All values in the table come from LDA calculations in SIESTA, and they cover the minimum optical phonon frequency, elastic constant C44 and density of 8 crystals that contain palladium.

| crystal | min. optical phonon at Γ (cm⁻¹) | C44 (GPa) | density (g/cm³) |
|---|---|---|---|
| PdS (NiAs type) | 96.57 | 9.9 | 7.474 |
| Pd2NCl (P-4m2) | 113.27 | 3.4 | 7.499 |
| PdIr3 (Cu3Au type) | 114.85 | 200.1 | 20.387 |
| PdPt3 (Cu3Au type) | 132.36 | 107.5 | 19.701 |
| In2Pd (antifluorite) | 137.03 | 29.1 | 8.885 |
| CuPdO2 (R-3m) | 152.98 | 39.3 | 7.916 |
| Ga2Pd (antifluorite) | 168.41 | 24.1 | 8.125 |
| Mg2Pd (antifluorite) | 194.87 | 16.3 | 4.344 |

In terms of minimum optical phonon frequency, the range runs from 96.57 cm⁻¹ for PdS up to 194.87 cm⁻¹ for Mg2Pd. The minimum optical phonon frequency and the elastic constant C44 don't seem to be related in any clear way here. Pd2NCl and PdIr3 have nearly the same minimum optical phonon frequency (113.27 cm⁻¹ and 114.85 cm⁻¹), but clearly different values of the elastic constant C44: 3.4 GPa against 200.1 GPa.